**Computed effective electron mass, effective hole mass and band gap across crystals that contain bismuth**

The table lists the effective electron mass, effective hole mass and band gap of 9 crystals that contain bismuth, calculated with r2SCAN in the unnamed code. Before the calculations, the structures were relaxed using PBE.

| crystal | electron mass (mₑ) | hole mass (mₑ) | band gap (eV) |
|---|---|---|---|
| MgSnBi2O6 (Cm) | 0.6 | 1.6 | 3.17 |
| SrPbBi4O8 (Amm2) | 0.6 | 1.0 | 1.27 |
| KHf2BiO6 (C2/m) | 1.4 | 0.7 | 3.37 |
| CsBi (P2_1/c) | 0.5 | 0.6 | 0.49 |
| Na2AgBi3S6 (C2/m) | 0.3 | 0.5 | 1.20 |
| Ca2TaBiO6 (I4/m) | 0.7 | 0.5 | 2.88 |
| Bi2Sb2Te5Se (Cm) | 0.1 | 0.3 | 0.64 |
| Mg6BiSbAs2 (Ama2) | 0.1 | 0.3 | 0.77 |
| Y2Ni2BiSb (R3m) | 0.7 | 0.2 | 0.33 |

MgSnBi2O6 has the largest effective hole mass (1.6 mₑ), while Y2Ni2BiSb has the smallest effective hole mass (0.2 mₑ). Where the band gap is larger, the effective hole mass is mostly larger too. Compare Mg6BiSbAs2 with CsBi: the band gap is 0.77 eV against 0.49 eV, so larger for Mg6BiSbAs2, while the effective hole mass of Mg6BiSbAs2 is smaller, 0.3 mₑ against 0.6 mₑ.